The table lists density of states near the Fermi level and defect formation energy for 9 tungsten vacancies, calculated with r2SCAN in VASP 6.6.1.

```
crystal   crystal structure                                               defect  DOS within 0.4 eV of the Fermi level (states/eV per atom)  defect formation energy (eV)
W3Mo2N5                  Cm            W vacancy (site 3 of 3), cell of 29 atoms                                                       0.43                        -2.432
NbAlWC               P6_3mc                          W vacancy, cell of 31 atoms                                                       0.35                         1.358
W2C                   P-31m                          W vacancy, cell of 26 atoms                                                       0.45                         1.434
WP2                    C2/m                          W vacancy, cell of 35 atoms                                                       0.28                         1.565
HfNbW2C3                R3m            W vacancy (6-fold site), cell of 27 atoms                                                       0.38                         2.648
TiW                  P2_1/m                          W vacancy, cell of 31 atoms                                                       1.14                         3.189
W4Si5Ge3               Amm2  W vacancy (next to 1 Ge and 9 Si), cell of 23 atoms                                                       0.20                         3.411
W6Mo                   C2/m   W vacancy (next to 2 Mo and 6 W), cell of 27 atoms                                                       0.46                         3.582
TaW2C3                P-6m2                          W vacancy, cell of 23 atoms                                                       0.35                         6.005
```

The defect formation energy ranges from -2.432 eV for the W vacancy in W3Mo2N5 to 6.005 eV for the W vacancy in TaW2C3. Knowing the density of states near the Fermi level of a crystal here says little about its defect formation energy.

These are neutral defects. Their energies count atoms as exchanged with the pure elements.